What you see in the table are the elastic constant C44, maximum zone-centre phonon frequency without LO shift and elastic constant C11 of 12 crystals of space group R3m, calculated with PET-OMAD-S using UPET.

| crystal | C44 (GPa) | max. phonon at Γ, no LO shift (cm⁻¹) | C11 (GPa) |
|---|---|---|---|
| ZrVCN | 178 | 637 | 447 |
| GaIn4As5 | 22 | 244 | 93 |
| LiSiGe | 17 | 437 | 126 |
| Ga5SbAs2P2 | 32 | 355 | 118 |
| Ge5Sn2Pb3 | 14 | 209 | 70 |
| Al4Sb3As | 26 | 345 | 97 |
| YSc3Al3N7 | 134 | 703 | 425 |
| ZnGeSeC | 44 | 565 | 189 |
| Zr3HfC3N | 178 | 660 | 424 |
| Ga2In3Sb3As2 | 21 | 238 | 75 |
| Ga8Bi2SbP5 | 26 | 351 | 99 |
| Sc3AlInN5 | 102 | 675 | 386 |

In general, a higher elastic constant C11 comes with a higher maximum zone-centre phonon frequency without LO shift in this table, with some exceptions. One pair that breaks the pattern is ZrVCN and Sc3AlInN5. The elastic constant C11 of ZrVCN is 447 GPa and that of Sc3AlInN5 is 386 GPa, yet the maximum zone-centre phonon frequency without LO shift of ZrVCN, 637 cm⁻¹, is lower than the 675 cm⁻¹ of Sc3AlInN5.